# A table of mean nearest-neighbour distance, density, effective hole mass and band gap for crystals of space group R3m

The table below lists mean nearest-neighbour distance, density, effective hole mass and band gap for 10 crystals of space group R3m. All values were calculated with LDA in CP2K 2026.2.

| crystal | mean nearest-neighbour distance (Å) | density (g/cm³) | hole mass (mₑ) | band gap (eV) |
|---|---|---|---|---|
| SiGe9 | 2.4043 | 5.25 | 0.068 | 0.4 |
| Al3Ga4Sb7 | 2.6277 | 5.13 | 0.083 | 0.5 |
| MnBi2Te2S2 | 2.7795 | 7.33 | 0.219 | 0.6 |
| AlGa3P4 | 2.3405 | 3.78 | 0.226 | 1.4 |
| MgPbSeS | 2.7447 | 6.36 | 0.286 | 0.7 |
| Al2Ga3N5 | 1.9018 | 5.12 | 0.560 | 2.5 |
| Sc2AlIn2N5 | 2.1921 | 6.32 | 0.676 | 1.7 |
| ZrSiC2 | 1.9535 | 4.64 | 0.726 | 0.9 |
| Cs2SI3Br3 | 2.8685 | 4.93 | 0.853 | 0.4 |
| ScFeSb2O6 | 1.9670 | 5.51 | 1.229 | 0.8 |

On average, the band gap is 1.5 eV for the 4 crystals that contain aluminium and 0.6 eV for the others. As a general tendency, the band gap is smaller in crystals whose mean nearest-neighbour distance is larger. For MnBi2Te2S2 and SiGe9 the pattern is reversed: MnBi2Te2S2 leads in mean nearest-neighbour distance (2.7795 Å against 2.4043 Å), yet its band gap is larger (0.6 eV against 0.4 eV). Another counterexample comes from AlGa3P4 and ScFeSb2O6. Although AlGa3P4 shows the larger mean nearest-neighbour distance of the two, at 2.3405 Å against 1.9670 Å, its band gap is larger, with 1.4 eV for AlGa3P4 and 0.8 eV for ScFeSb2O6.